We calculate the minimum direct gap and effective hole mass of 9 crystals of space group I-4m2 with GLLB-SC, running GPAW 26.7.0, and collect the results in this table. Before these calculations, we relax all crystal structures with PBE. The calculations do not produce the mean atomic mass. We compute it from the formula.

```
crystal      minimum direct gap (eV)  hole mass (mₑ)  mean atomic mass (u)
Sc2GeS4                          1.7           0.182                 41.54
Li2TiPbO4                        2.5           0.833                 41.62
Si2Ge                            1.0           0.187                 42.93
AlIn2N3                          1.2           0.241                 49.77
AlIn2P3                          2.2           0.254                 58.26
Si2Ge3Sn                         0.5           0.073                 65.46
AlIn2As3                         0.7           0.093                 80.23
Zn3Te2S                          1.8           0.246                 80.57
Ti3Pt3SiGe2                      1.6           0.647                100.24
```

The data show a tendency for the minimum direct gap to follow the effective hole mass, so crystals with a larger effective hole mass mostly show a larger minimum direct gap. AlIn2N3 breaks the pattern relative to Sc2GeS4. Its effective hole mass is larger (0.241 mₑ against 0.182 mₑ), while its minimum direct gap is smaller (1.2 eV against 1.7 eV). A further exception involves Ti3Pt3SiGe2 and Zn3Te2S. Ti3Pt3SiGe2 has the larger effective hole mass (0.647 mₑ against 0.246 mₑ), but its minimum direct gap is smaller (1.6 eV against 1.8 eV). The series AlIn2N3 0.241 mₑ, AlIn2P3 0.254 mₑ, AlIn2As3 0.093 mₑ, in which one element descends its group, shows no consistent rise or fall in the effective hole mass.